Films that contain oxygen and their surface energy, electron affinity and minimum direct gap

Below are surface energy, electron affinity and minimum direct gap of 12 films that contain oxygen, calculated with PBEsol using GPAW.

| crystal | crystal structure | film | surface energy (J/m²) | electron affinity (eV) | minimum direct gap (eV) |
|---|---|---|---|---|---|
| CsReO4(001) | I4_1/amd | 11.0 Å | 0.1 | 3.158 | 4.3 |
| Na2SO4(001) | Fddd | 9.3 Å | 0.3 | 2.099 | 4.9 |
| HfTeO(11-20) | P3m1 | 3.5 Å | 0.4 | 3.863 | 2.1 |
| ZrGeO4(100) | C2/m | 5.6 Å | 0.7 | 3.060 | 3.7 |
| MgPbO2(100) | P4/nmm | 8.0 Å | 0.7 | 3.164 | 1.8 |
| YClO(100) | P4/nmm | 7.7 Å | 0.8 | 1.994 | 4.7 |
| In2SiSnO7(010) | Cm | 13.3 Å | 1.0 | 4.985 | 2.0 |
| ZrHfO4(100) | Pmmn | 7.1 Å | 1.2 | 2.358 | 3.5 |
| AlInO3(11-20) | R3m | 11.4 Å | 1.4 | 4.838 | 1.7 |
| NbNO(001) | P2_1/c | 5.1 Å | 1.5 | 5.208 | 1.7 |
| SiO2(010) | Pna2_1 | 10.6 Å | 2.0 | 4.224 | 3.8 |
| ScOF(010) | P2_1/c | 7.7 Å | 2.1 | 1.142 | 2.7 |

As a rule, the entries with a larger electron affinity are those with a smaller minimum direct gap. CsReO4(001) and ScOF(010) go against this: CsReO4(001) has the larger electron affinity of the two (3.158 eV against 1.142 eV), yet its minimum direct gap is larger, 4.3 eV against 2.7 eV. CsReO4(001) and MgPbO2(100) match closely in electron affinity (3.158 eV, 3.164 eV) and still differ clearly in minimum direct gap (4.3 eV, 1.8 eV).